Crystals with the cubic perovskite structure: maximum zone-centre phonon frequency without LO shift, density and lattice parameter a

Below are calculated maximum zone-centre phonon frequency without LO shift, density and lattice parameter a for 17 crystals with the cubic perovskite structure. Method: MACE-MPA-0, program: MACE 0.3.16.

| crystal | max. phonon at Γ, no LO shift (cm⁻¹) | density (g/cm³) | a (Å) |
|---|---|---|---|
| CsCaBr3 | 175.13 | 3.6 | 5.7724 |
| CsHgCl3 | 187.47 | 4.6 | 5.4059 |
| CaOsS3 | 286.21 | 5.2 | 4.7071 |
| KBiO3 | 490.83 | 6.2 | 4.3076 |
| BaSnO3 | 562.19 | 6.9 | 4.1841 |
| BaTiO3 | 444.21 | 5.9 | 4.0314 |
| KTaO3 | 486.92 | 6.8 | 4.0305 |
| RuPbO3 | 494.42 | 9.2 | 4.0041 |
| SrRuO3 | 568.20 | 6.2 | 3.9812 |
| BaGeO3 | 397.84 | 6.8 | 3.9780 |
| TiBiO3 | 482.23 | 8.1 | 3.9642 |
| SrTiO3 | 500.67 | 5.0 | 3.9433 |
| GdTiO3 | 613.55 | 7.0 | 3.9167 |
| CaTiO3 | 561.80 | 3.8 | 3.8887 |
| BaSiO3 | 481.18 | 6.2 | 3.8439 |
| LaAlO3 | 622.64 | 6.4 | 3.8146 |
| LuGaO3 | 748.86 | 8.9 | 3.7993 |

LuGaO3 has the highest maximum zone-centre phonon frequency without LO shift in the table at 748.86 cm⁻¹, and CsCaBr3 the lowest at 175.13 cm⁻¹. Crystals with a higher maximum zone-centre phonon frequency without LO shift mostly have a smaller lattice parameter a, though not in every case. BaSnO3 and BaSiO3 go against this. BaSnO3 has the higher maximum zone-centre phonon frequency without LO shift of the two (562.19 cm⁻¹ against 481.18 cm⁻¹), yet its lattice parameter a is larger: 4.1841 Å against 3.8439 Å. Here one element moves down its group (BaSiO3 481.18 cm⁻¹, BaGeO3 397.84 cm⁻¹, BaSnO3 562.19 cm⁻¹), and the maximum zone-centre phonon frequency without LO shift changes direction along the way.